Calculated minimum direct gap, elastic constant C13, lattice parameter c and Poisson's ratio of crystals of the CdI2 type

Calculations with optB88-vdW in CP2K gave the minimum direct gap, elastic constant C13, lattice parameter c and Poisson's ratio shown here. The table contains 6 crystals of the CdI2 type.

```json
[
  {"crystal": "SiO2", "minimum direct gap (eV)": 6.0, "C13 (GPa)": 17.45, "c (Å)": 4.38, "Poisson's ratio": 0.269},
  {"crystal": "SnS2", "minimum direct gap (eV)": 1.1, "C13 (GPa)": 17.62, "c (Å)": 5.78, "Poisson's ratio": 0.250},
  {"crystal": "SiS2", "minimum direct gap (eV)": 2.1, "C13 (GPa)": 10.96, "c (Å)": 5.81, "Poisson's ratio": 0.225},
  {"crystal": "SnSe2", "minimum direct gap (eV)": 0.4, "C13 (GPa)": 17.83, "c (Å)": 6.11, "Poisson's ratio": 0.273},
  {"crystal": "SiSe2", "minimum direct gap (eV)": 1.1, "C13 (GPa)": 10.97, "c (Å)": 6.19, "Poisson's ratio": 0.240},
  {"crystal": "ZrSe2", "minimum direct gap (eV)": 1.1, "C13 (GPa)": 9.88, "c (Å)": 6.25, "Poisson's ratio": 0.230}
]
```

The largest value of the Poisson's ratio is 0.273, for SnSe2. The smallest is 0.225, for SiS2. As a rule, a higher elastic constant C13 comes with a higher Poisson's ratio. The trend is clear but not strict. Against the trend, the Poisson's ratio of SnS2 is lower than that of SiO2, at 0.250 against 0.269. This holds although the elastic constant C13 of SnS2 is higher, at 17.62 GPa against 17.45 GPa. In the series SiO2 0.269, SiS2 0.225, SiSe2 0.240, only one element changes, moving down its group. The Poisson's ratio rises at some steps and falls at others.